## Computed volume per atom, elastic constant C13 and Young's modulus of selected crystals of space group P-3m1 that contain oxygen

Listed below are the calculated volume per atom, elastic constant C13 and Young's modulus of 12 crystals of space group P-3m1 that contain oxygen. The calculations were done with SevenNet-0 in SevenNet 0.13.0.

| crystal | volume per atom (Å³) | C13 (GPa) | Young's modulus (GPa) |
|---|---|---|---|
| Zr2NbO6 | 11.091 | 176 | 223 |
| BaSr2Nb3O9 | 13.897 | 133 | 185 |
| YScGa2O6 | 12.070 | 133 | 185 |
| LaSc2BiO6 | 15.138 | 105 | 139 |
| LaYAl2O6 | 12.918 | 142 | 137 |
| Sr2CaO3 | 16.455 | 50 | 133 |
| Ba3V2CdO9 | 13.991 | 78 | 121 |
| Sc2GaInO6 | 12.624 | 86 | 113 |
| Y2O3 | 13.915 | 97 | 103 |
| ScGaAu2O4 | 13.413 | 108 | 102 |
| La2YScO6 | 16.510 | 63 | 53 |
| Rb2Al2Bi2O7 | 19.686 | 9 | 36 |

Looking down the table, one sees that the volume per atom mostly runs opposite to the elastic constant C13: crystals with a higher elastic constant C13 usually have a smaller volume per atom. A comparison of BaSr2Nb3O9 with Sc2GaInO6 runs against this tendency: BaSr2Nb3O9 has a higher elastic constant C13 (133 GPa against 86 GPa), and yet its volume per atom, 13.897 Å³, is larger than the 12.624 Å³ of Sc2GaInO6. The elastic constant C13 is highest for Zr2NbO6 (176 GPa) and lowest for Rb2Al2Bi2O7 (9 GPa).

It should be kept in mind that such calculations cannot tell whether every one of these crystals can actually be made. Some are known only on paper.